Computed maximum zone-centre phonon frequency without LO shift, elastic constant C33 and density for crystals that contain yttrium

The maximum zone-centre phonon frequency without LO shift, elastic constant C33 and density shown here for 15 crystals that contain yttrium come from MACE-MPA-0 calculations run in MACE 0.3.16. The mean atomic mass isn't a calculated result. It follows directly from the formula.

| crystal | max. phonon at Γ, no LO shift (cm⁻¹) | C33 (GPa) | density (g/cm³) | mean atomic mass (u) |
|---|---|---|---|---|
| KYTi2O6 (P4/mmm) | 793.1 | 355.1 | 4.484 | 32.0 |
| LaYAl2O6 (R3) | 683.6 | 266.5 | 5.210 | 37.8 |
| Y2MnCrO6 (P-6m2) | 703.8 | 217.4 | 4.873 | 38.1 |
| Y2Sc2GaN5 (R3m) | 592.8 | 351.2 | 5.454 | 40.7 |
| YTi2TaO8 (I-4m2) | 875.7 | 378.6 | 5.362 | 41.1 |
| LuYAl2O6 (P-3m1) | 823.6 | 273.9 | 5.860 | 41.4 |
| Y3Sc2In3O12 (R3) | 619.3 | 193.6 | 5.482 | 44.7 |
| YSc2In2N5 (R-3m) | 529.9 | 239.5 | 6.244 | 47.8 |
| Y2PCl3 (P4/mmm) | 243.9 | 171.0 | 3.143 | 52.5 |
| Y2InN3 (P-3m1) | 504.2 | 300.6 | 6.511 | 55.8 |
| Y2In3N5 (R-3m) | 481.9 | 245.6 | 7.141 | 59.2 |
| LuYO3 (R-3c) | 633.9 | 172.5 | 7.347 | 62.4 |
| Y2SeC (R-3m) | 363.7 | 189.5 | 5.506 | 67.2 |
| YPbPS (P4/mmm) | 204.7 | 146.0 | 6.008 | 89.8 |
| Y3Ag2 (P4/mbm) | 124.6 | 55.5 | 6.035 | 96.5 |

- There is a general tendency here: the elastic constant C33 is mostly lower where the mean atomic mass is higher.
- Compare Y2InN3 with Y2MnCrO6. Although the mean atomic mass of Y2InN3 is higher (55.8 u against 38.1 u), its elastic constant C33 is higher, at 300.6 GPa against 217.4 GPa.
- The elastic constant C33 ranges from 55.5 GPa for Y3Ag2 up to 378.6 GPa for YTi2TaO8.